The 16 crystals of space group P4mm in the table below are compared by their volume per atom, degree of spin polarisation near the Fermi level and formation energy. Every entry is a calculated value, obtained with PBE as implemented in VASP 6.6.1.

<table>
<tr><th>crystal</th><th>volume per atom (Å³)</th><th>degree of spin polarisation (%)</th><th>formation energy (eV/atom)</th></tr>
<tr><td>Fe2Cu2SbAs</td><td>15.12</td><td>0</td><td>0.00</td></tr>
<tr><td>ZnCuSn2O4</td><td>16.45</td><td>10</td><td>-1.09</td></tr>
<tr><td>MnPdPt2</td><td>15.20</td><td>11</td><td>-0.17</td></tr>
<tr><td>BaTiAl4Au4</td><td>20.65</td><td>11</td><td>-0.42</td></tr>
<tr><td>Li3Zn3Cr2</td><td>15.81</td><td>14</td><td>0.21</td></tr>
<tr><td>CrAlInCu</td><td>15.57</td><td>26</td><td>0.09</td></tr>
<tr><td>MnInNiAg</td><td>16.19</td><td>30</td><td>0.14</td></tr>
<tr><td>Cd3CoCu3Ag</td><td>15.93</td><td>40</td><td>0.16</td></tr>
<tr><td>TiAlCoIr</td><td>13.56</td><td>41</td><td>-0.73</td></tr>
<tr><td>AlCoAgPt</td><td>14.44</td><td>55</td><td>-0.16</td></tr>
<tr><td>CoNi3Pt4</td><td>13.46</td><td>57</td><td>-0.05</td></tr>
<tr><td>Fe3Co3Ni4</td><td>11.15</td><td>59</td><td>-0.03</td></tr>
<tr><td>CoNi2Cu4Pt</td><td>12.05</td><td>59</td><td>0.08</td></tr>
<tr><td>FeCo3Ni3Pd</td><td>11.62</td><td>70</td><td>0.01</td></tr>
<tr><td>BaZrRuPbO6</td><td>14.08</td><td>81</td><td>-2.10</td></tr>
<tr><td>VBiO3</td><td>12.65</td><td>84</td><td>-1.68</td></tr>
</table>

The highest degree of spin polarisation near the Fermi level in the table belongs to VBiO3 (84 %), the lowest to Fe2Cu2SbAs (0 %). Where the volume per atom is larger, the degree of spin polarisation near the Fermi level is generally lower. One departure from the rule concerns MnInNiAg and Fe2Cu2SbAs. Although MnInNiAg has the larger volume per atom (16.19 Å³, compared with 15.12 Å³), its degree of spin polarisation near the Fermi level of 30 % is higher than the 0 % of Fe2Cu2SbAs. A further departure from the trend concerns Cd3CoCu3Ag and MnPdPt2. Although the volume per atom of Cd3CoCu3Ag is larger, at 15.93 Å³ compared with 15.20 Å³, its degree of spin polarisation near the Fermi level is higher, with 40 % against 11 % for MnPdPt2. For the 7 members of the table that contain cobalt, the mean degree of spin polarisation near the Fermi level comes to 54 %. The other crystals reach a mean of 30 %.